## Computed density of states near the Fermi level and Fermi velocity for crystals of two elements

For 14 crystals of two elements we calculated the density of states near the Fermi level and Fermi velocity with PBEsol, using Elk 10.4.9. The results are collected in the table below. The structures used here were first relaxed with LDA. The tabulated values were then calculated on those fixed structures. Unlike the other columns, the mean atomic mass needs no calculation, since the formula alone determines it.

```json
[
  {"crystal": "BiSb", "structure": "zinc blende", "DOS within 0.2 eV of the Fermi level (states/eV per atom)": 0.5, "mean Fermi velocity (×10⁵ m/s)": 5.73, "mean atomic mass (u)": 165},
  {"crystal": "Ta3Mo", "structure": "P4/mmm", "DOS within 0.2 eV of the Fermi level (states/eV per atom)": 1.1, "mean Fermi velocity (×10⁵ m/s)": 5.57, "mean atomic mass (u)": 160},
  {"crystal": "Ag3Hg", "structure": "Cu3Au type", "DOS within 0.2 eV of the Fermi level (states/eV per atom)": 0.3, "mean Fermi velocity (×10⁵ m/s)": 13.26, "mean atomic mass (u)": 131},
  {"crystal": "TaN", "structure": "zinc blende", "DOS within 0.2 eV of the Fermi level (states/eV per atom)": 0.6, "mean Fermi velocity (×10⁵ m/s)": 4.07, "mean atomic mass (u)": 97},
  {"crystal": "GeSn", "structure": "I-4m2", "DOS within 0.2 eV of the Fermi level (states/eV per atom)": 0.4, "mean Fermi velocity (×10⁵ m/s)": 12.91, "mean atomic mass (u)": 96},
  {"crystal": "MnPd", "structure": "CsCl type", "DOS within 0.2 eV of the Fermi level (states/eV per atom)": 0.6, "mean Fermi velocity (×10⁵ m/s)": 5.68, "mean atomic mass (u)": 81},
  {"crystal": "TiMo", "structure": "Cmme", "DOS within 0.2 eV of the Fermi level (states/eV per atom)": 1.4, "mean Fermi velocity (×10⁵ m/s)": 3.05, "mean atomic mass (u)": 72},
  {"crystal": "NiSe", "structure": "NiAs type", "DOS within 0.2 eV of the Fermi level (states/eV per atom)": 0.6, "mean Fermi velocity (×10⁵ m/s)": 4.32, "mean atomic mass (u)": 69},
  {"crystal": "ZrN", "structure": "zinc blende", "DOS within 0.2 eV of the Fermi level (states/eV per atom)": 0.3, "mean Fermi velocity (×10⁵ m/s)": 6.68, "mean atomic mass (u)": 53},
  {"crystal": "GaP", "structure": "NiAs type", "DOS within 0.2 eV of the Fermi level (states/eV per atom)": 0.4, "mean Fermi velocity (×10⁵ m/s)": 7.70, "mean atomic mass (u)": 50},
  {"crystal": "VN", "structure": "zinc blende", "DOS within 0.2 eV of the Fermi level (states/eV per atom)": 0.9, "mean Fermi velocity (×10⁵ m/s)": 2.54, "mean atomic mass (u)": 32},
  {"crystal": "TiN", "structure": "rock salt", "DOS within 0.2 eV of the Fermi level (states/eV per atom)": 0.4, "mean Fermi velocity (×10⁵ m/s)": 7.52, "mean atomic mass (u)": 31},
  {"crystal": "TiH", "structure": "P4_2/mmc", "DOS within 0.2 eV of the Fermi level (states/eV per atom)": 0.6, "mean Fermi velocity (×10⁵ m/s)": 2.55, "mean atomic mass (u)": 24},
  {"crystal": "BeAl", "structure": "WC type", "DOS within 0.2 eV of the Fermi level (states/eV per atom)": 0.4, "mean Fermi velocity (×10⁵ m/s)": 11.48, "mean atomic mass (u)": 18}
]
```

Of the crystals listed, Ag3Hg has the highest Fermi velocity (13.26 ×10⁵ m/s) and VN has the lowest Fermi velocity (2.54 ×10⁵ m/s). The table shows an inverse tendency between density of states near the Fermi level and Fermi velocity. A higher density of states near the Fermi level mostly comes with a lower Fermi velocity. When Ta3Mo and TiH are compared, the tendency is reversed: Ta3Mo has the higher density of states near the Fermi level, 1.1 states/eV per atom against 0.6 states/eV per atom, yet its Fermi velocity is higher, 5.57 ×10⁵ m/s against 2.55 ×10⁵ m/s.